For 6 lanthanum-doped crystals that contain oxygen, we calculated the distance to the site's neighbours, maximum gap near the Fermi level, substitution energy and change in volume per atom with HSE06, using the unnamed plane-wave code. The results are given below.

| crystal | crystal structure | defect | mean distance to neighbours (Å) | max. gap near the Fermi level (eV) | substitution energy (eV) | change in volume (%) |
|---|---|---|---|---|---|---|
| Y3TaO7 | Cmcm | La-doped, cell of 44 atoms | 2.54 | 5.2 | −0.09 | 1.11 |
| SrSc2O4 | Cmcm | La-doped, cell of 42 atoms | 2.47 | 4.2 | 0.04 | −0.13 |
| ScNbO4 | P2/c | La-doped, cell of 24 atoms | 2.38 | 5.1 | 0.72 | 4.74 |
| Sc2O3 | C2/m | La-doped, cell of 30 atoms | 2.38 | 5.3 | 1.89 | 4.43 |
| LiNbO3 | R3c | La-doped, cell of 40 atoms | 2.34 | 2.2 | 4.82 | 4.85 |
| HfNb3O6 | R-3 | La-doped, cell of 40 atoms | 2.33 | 1.2 | 1.88 | 2.99 |

The highest substitution energy in the set belongs to La-doped LiNbO3, at 4.82 eV, while La-doped Y3TaO7 has the lowest substitution energy, at −0.09 eV. A higher substitution energy is, in most cases, accompanied by a smaller distance to the site's neighbours.

The trend does not hold for La-doped Sc2O3 and La-doped HfNb3O6. Although the substitution energy of La-doped Sc2O3 is higher (1.89 eV compared with 1.88 eV), its distance to the site's neighbours is larger, at 2.38 Å against 2.33 Å. The mean substitution energy is 2.47 eV among the 3 crystals that contain niobium and 0.61 eV among the rest.

The defects are neutral, and their energies refer to atoms exchanged with the pure elements.